The table below has 16 crystals of space group P-62m in it. The columns are shear modulus, density, elastic constant C33 and elastic constant C12. None of it is measured. It all comes from PET-OMAD-S runs in UPET 0.3.1.

| crystal | shear modulus (GPa) | density (g/cm³) | C33 (GPa) | C12 (GPa) |
|---|---|---|---|---|
| TaNb3V2N6 | 204 | 9.0 | 723 | 165.2 |
| Ta2WN3 | 172 | 14.7 | 669 | 237.0 |
| TaMoSi | 115 | 11.2 | 323 | 144.6 |
| HfMoSi | 91 | 10.4 | 242 | 118.2 |
| Pd5Mo | 72 | 12.0 | 382 | 177.9 |
| Re3Sb2S3 | 66 | 10.5 | 146 | 180.0 |
| Hf3Sb2S3 | 43 | 8.2 | 124 | 90.3 |
| Hf3Bi2S3 | 41 | 9.3 | 93 | 71.5 |
| TiPt6Si2 | 40 | 16.0 | 211 | 244.7 |
| SrP | 27 | 3.6 | 87 | 32.9 |
| Pt6Si2Ge | 26 | 16.4 | 230 | 224.1 |
| SrAs | 23 | 4.5 | 62 | 29.7 |
| BaNaP | 19 | 3.8 | 68 | 26.2 |
| BaCl2 | 15 | 4.1 | 53 | 31.2 |
| Mg4PBr5 | 10 | 3.1 | 76 | 31.8 |
| CsKS2 | 9 | 2.9 | 26 | 14.3 |

Put the density next to the elastic constant C12. Mostly, when one goes up, so does the other. But look at SrAs and SrP. SrAs has the higher density, 4.5 g/cm³ against 3.6 g/cm³. Yet its elastic constant C12 is lower: 29.7 GPa against 32.9 GPa. There are 3 crystals here that contain phosphorus. On average their elastic constant C12 is 30.3 GPa, against 133.0 GPa for the remaining ones.